# Computed Fermi velocity and formation energy across crystals with the Heusler structure that contain mercury

Here we present Fermi velocity and formation energy for 9 crystals with the Heusler structure that contain mercury, all calculated with PBE in GPAW.

```
crystal  mean Fermi velocity (×10⁵ m/s)  formation energy (eV/atom)
CdFe2Hg                            1.54                      0.5384
CdCo2Hg                            1.61                      0.4871
TiCo2Hg                            2.72                     −0.0058
Mn2CdHg                            4.12                      0.2924
ZrCu2Hg                            5.52                     −0.1511
ScAuHg2                            7.04                     −0.3406
Li2MgHg                            9.90                     −0.2650
LiMg2Hg                           11.20                     −0.2660
CuHg2Sn                           11.27                      0.2811
```

At the two ends of the Fermi velocity range sit CuHg2Sn, with 11.27 ×10⁵ m/s, and CdFe2Hg, with 1.54 ×10⁵ m/s. Crystals with a higher Fermi velocity tend to have a lower formation energy. The trend does not hold for CuHg2Sn and ScAuHg2. Although CuHg2Sn has the higher Fermi velocity (11.27 ×10⁵ m/s versus 7.04 ×10⁵ m/s), its formation energy of 0.2811 eV/atom is higher than the −0.3406 eV/atom of ScAuHg2. The Fermi velocity hardly separates LiMg2Hg (11.20 ×10⁵ m/s) from CuHg2Sn (11.27 ×10⁵ m/s), whereas the formation energy does (−0.2660 eV/atom versus 0.2811 eV/atom). On average, the Fermi velocity is 2.42 ×10⁵ m/s for the 3 crystals that contain cadmium and 7.94 ×10⁵ m/s for the others.